**Point defects in crystals that contain tungsten and their calculated maximum shift of a host atom, gap between filled and empty levels and outward shift of the neighbours**

For 9 point defects in crystals that contain tungsten, the table gives the maximum shift of a host atom, gap between filled and empty levels and outward shift of the neighbours as obtained from PBE calculations carried out with GPAW 26.7.0.

| crystal | crystal structure | defect | max. shift of a host atom (Å) | gap between filled and empty levels (eV) | mean outward shift of neighbours (Å) |
|---|---|---|---|---|---|
| WTeSe | – | Te vacancy, sheet, cell of 35 atoms | 0.22 | 1.063 | -0.100 |
| HfAg2WS6 | R3 | Hf-on-Ag antisite (6-fold site), cell of 30 atoms | 0.47 | 0.000 | -0.091 |
| WMo2Ge6 | C222 | W vacancy, cell of 35 atoms | 0.12 | 0.000 | -0.064 |
| WSi2 | P6_222 | W vacancy, cell of 26 atoms | 0.13 | 0.000 | -0.060 |
| W2MoSi6 | C222 | Si vacancy (next to 3 Mo, 5 Si and 2 W), cell of 35 atoms | 0.18 | 0.000 | -0.058 |
| WS2 | – | S vacancy, sheet, cell of 35 atoms | 0.09 | 1.295 | -0.021 |
| WMoS4 | – | W-on-Mo antisite, sheet, cell of 36 atoms | 0.01 | 1.679 | 0.000 |
| WSeS | – | Se-on-S antisite, sheet, cell of 36 atoms | 0.05 | 1.698 | 0.005 |
| WMoO6 | P4/n | Mo vacancy, cell of 31 atoms | 0.18 | 0.000 | 0.080 |

Of the crystals listed, the Hf-on-Ag antisite in HfAg2WS6 has the largest maximum shift of a host atom, 0.47 Å, and the W-on-Mo antisite in WMoS4 the smallest, 0.01 Å. As a rule, though not always, a crystal with a larger gap between filled and empty levels has a smaller maximum shift of a host atom. The trend does not hold for the Te vacancy in WTeSe and the W vacancy in WMo2Ge6. With 1.063 eV, the Te vacancy in WTeSe has the larger gap between filled and empty levels (against 0.000 eV for the W vacancy in WMo2Ge6), but its maximum shift of a host atom is larger: 0.22 Å against 0.12 Å.